The table below lists the change in volume per atom, substitution energy and distance to the site's neighbours of 16 point defects in crystals that contain yttrium. All values were calculated with PBE in the unnamed plane-wave code.

```json
[
  {"crystal": "YScCo4B4", "crystal structure": "P4/mmm", "defect": "Hf-doped, cell of 40 atoms", "change in volume (%)": -2.28, "substitution energy (eV)": 0.2, "mean distance to neighbours (Å)": 2.8357},
  {"crystal": "Ba2YCu3O8", "crystal structure": "P4/mmm", "defect": "La-doped, cell of 28 atoms", "change in volume (%)": -1.05, "substitution energy (eV)": -3.3, "mean distance to neighbours (Å)": 2.6254},
  {"crystal": "YSc2In2N5", "crystal structure": "R3m", "defect": "Zr-doped, cell of 40 atoms", "change in volume (%)": -0.99, "substitution energy (eV)": 0.0, "mean distance to neighbours (Å)": 2.2893},
  {"crystal": "Y2Si2O7", "crystal structure": "C2/m", "defect": "In-doped, cell of 44 atoms", "change in volume (%)": -0.93, "substitution energy (eV)": 5.6, "mean distance to neighbours (Å)": 2.2148},
  {"crystal": "Y3In2N5", "crystal structure": "R-3m", "defect": "Zn-doped, cell of 30 atoms", "change in volume (%)": -0.83, "substitution energy (eV)": 1.3, "mean distance to neighbours (Å)": 2.4002},
  {"crystal": "YAuGe", "crystal structure": "P6_3mc", "defect": "Lu-doped, cell of 24 atoms", "change in volume (%)": -0.49, "substitution energy (eV)": 0.3, "mean distance to neighbours (Å)": 3.2299},
  {"crystal": "YSc3InN5", "crystal structure": "R3m", "defect": "O-doped, cell of 40 atoms", "change in volume (%)": -0.24, "substitution energy (eV)": -3.0, "mean distance to neighbours (Å)": 2.3343},
  {"crystal": "Y2ScAlN4", "crystal structure": "R-3m", "defect": "O-doped, cell of 32 atoms", "change in volume (%)": -0.22, "substitution energy (eV)": -3.1, "mean distance to neighbours (Å)": 2.3564},
  {"crystal": "Y2Ga8Cu", "crystal structure": "P4/mmm", "defect": "Al-doped, cell of 33 atoms", "change in volume (%)": -0.04, "substitution energy (eV)": 0.2, "mean distance to neighbours (Å)": 3.0318},
  {"crystal": "YScTa2O8", "crystal structure": "P2", "defect": "Hf-doped, cell of 48 atoms", "change in volume (%)": 0.24, "substitution energy (eV)": 1.7, "mean distance to neighbours (Å)": 2.1289},
  {"crystal": "YGa5Co", "crystal structure": "P4/mmm", "defect": "Ni-doped, cell of 28 atoms", "change in volume (%)": 0.43, "substitution energy (eV)": -0.1, "mean distance to neighbours (Å)": 2.5013},
  {"crystal": "YSc2InN4", "crystal structure": "I-4m2", "defect": "C-doped, cell of 32 atoms", "change in volume (%)": 0.69, "substitution energy (eV)": 3.5, "mean distance to neighbours (Å)": 2.3483},
  {"crystal": "YSc3Al2N6", "crystal structure": "C2", "defect": "Cd-doped, cell of 36 atoms", "change in volume (%)": 1.64, "substitution energy (eV)": 4.1, "mean distance to neighbours (Å)": 2.3838},
  {"crystal": "Y3ScCu4", "crystal structure": "Im-3m", "defect": "Sr-doped, cell of 32 atoms", "change in volume (%)": 2.48, "substitution energy (eV)": 0.5, "mean distance to neighbours (Å)": 3.2163},
  {"crystal": "LaY4N5", "crystal structure": "R-3m", "defect": "Se-doped, cell of 30 atoms", "change in volume (%)": 3.72, "substitution energy (eV)": 0.4, "mean distance to neighbours (Å)": 2.7231},
  {"crystal": "YSc2N3", "crystal structure": "Cmcm", "defect": "Ge-doped, cell of 24 atoms", "change in volume (%)": 5.73, "substitution energy (eV)": 5.4, "mean distance to neighbours (Å)": 2.5508}
]
```

In this table, substitution energy and distance to the site's neighbours show no clear relation to each other. The 3 crystals that contain copper have a mean distance to the site's neighbours of 2.9578 Å, while the others have a mean of 2.4844 Å. The distance to the site's neighbours ranges from 2.1289 Å for Hf-doped YScTa2O8 to 3.2299 Å for Lu-doped YAuGe.

Each defect is neutral, and its energy is taken relative to the pure elements, with which atoms are exchanged.